The table lists distance to the site's neighbours and substitution energy for 13 lead-doped crystals, calculated with HSE06 in the unnamed plane-wave code.

```
crystal    crystal structure                      defect  mean distance to neighbours (Å)  substitution energy (eV)
SiO2                  rutile  Pb-doped, cell of 48 atoms                             2.03                      9.30
SrTiO3                I4/mcm  Pb-doped, cell of 40 atoms                             2.09                      8.69
Ca2SnO4                 Pbam  Pb-doped, cell of 28 atoms                             2.18                      2.72
CaF2                fluorite  Pb-doped, cell of 48 atoms                             2.50                      5.30
ZnGeAs2                I-42d  Pb-doped, cell of 40 atoms                             2.66                      0.70
Cu2ZnSnS4                I-4  Pb-doped, cell of 32 atoms                             2.76                      2.02
InRh               CsCl type  Pb-doped, cell of 32 atoms                             2.77                      1.58
Sr6TaO8                Fm-3m  Pb-doped, cell of 30 atoms                             2.80                      2.18
HgS              zinc blende  Pb-doped, cell of 32 atoms                             2.81                     -0.06
In2Pt           antifluorite  Pb-doped, cell of 24 atoms                             2.81                      0.65
InPd3                 I4/mmm  Pb-doped, cell of 32 atoms                             2.86                      0.68
BaMg2Ge2              I4/mmm  Pb-doped, cell of 25 atoms                             2.96                      1.19
Sc6In2O                Fm-3m  Pb-doped, cell of 36 atoms                             3.19                      0.23
```

- Of all entries, Pb-doped SiO2 reaches the highest substitution energy, 9.30 eV, while Pb-doped HgS has the lowest substitution energy, -0.06 eV.
- On the whole, the distance to the site's neighbours is smaller for crystals whose substitution energy is higher.
- An exception: Pb-doped Sr6TaO8 has a higher substitution energy than Pb-doped ZnGeAs2 (2.18 eV against 0.70 eV), yet its distance to the site's neighbours is larger (2.80 Å against 2.66 Å).
- Mean substitution energy: 4.62 eV for the 5 crystals that contain oxygen, 1.51 eV for the remaining ones.